# Band gap and volume per atom of crystals of four elements

For 10 crystals of four elements, we calculated band gap and volume per atom with r2SCAN in VASP. The results are in the table.

```
crystal,band gap (eV),volume per atom (Å³)
NbSi3Ge2C2 (Amm2),0.000,15.773
ScAlCO (R-3m),0.616,11.647
Cd12TeSe2S9 (P31m),0.942,26.750
HfTiGe2O6 (Fm-3m),2.046,12.411
Hf2TiNiSi4 (Pm),0.000,15.631
Mg2AlGaAu4 (P-3m1),0.000,17.933
ZrHfSi2O8 (Cm),4.983,12.050
TaNbCo3Ru3 (P4mm),0.000,13.185
Al5As2P2N (R3m),0.414,19.235
KIn2MoF6 (Fm-3m),0.924,18.489
```

Across the table, the volume per atom ranges from 11.647 Å³ for ScAlCO to 26.750 Å³ for Cd12TeSe2S9. In this set, the band gap does not follow the volume per atom in any clear way. Crystals that contain oxygen (3 of them) average 12.036 Å³ in volume per atom, the rest 18.142 Å³.